Calculated band gaps of crystals of two elements

For 7 crystals of two elements, the band gaps listed here were obtained from calculations with LDA, carried out in FLEUR. The crystal structures had previously been relaxed with HSE06, and these calculations were made on the relaxed structures. The mean atomic mass given in the table is determined by the composition alone and does not derive from the calculations.

| crystal | band gap (eV) | mean atomic mass (u) |
|---|---|---|
| ZrO2 (P4_2/nmc) | 4.0 | 41 |
| ZrO2 (I4_1/amd) | 3.8 | 41 |
| CeO2 (fluorite) | 2.0 | 57 |
| WO3 (P6/mmm) | 0.6 | 58 |
| BeSe (NiAs type) | 0.5 | 44 |
| SnO2 (fluorite) | 0.3 | 50 |
| SiSn (P6_3mc) | 0.2 | 73 |

The largest band gap in the table belongs to ZrO2 (P4_2/nmc) (4.0 eV). The smallest is that of SiSn (0.2 eV). Taken as a whole, the table shows a smaller band gap for crystals whose mean atomic mass is higher. The tendency does not hold for CeO2 and BeSe. With a mean atomic mass of 57 u, CeO2 lies above BeSe at 44 u, yet the band gap of CeO2 is larger, with 2.0 eV against 0.5 eV. As a rule, LDA yields band gaps that are smaller than the measured ones.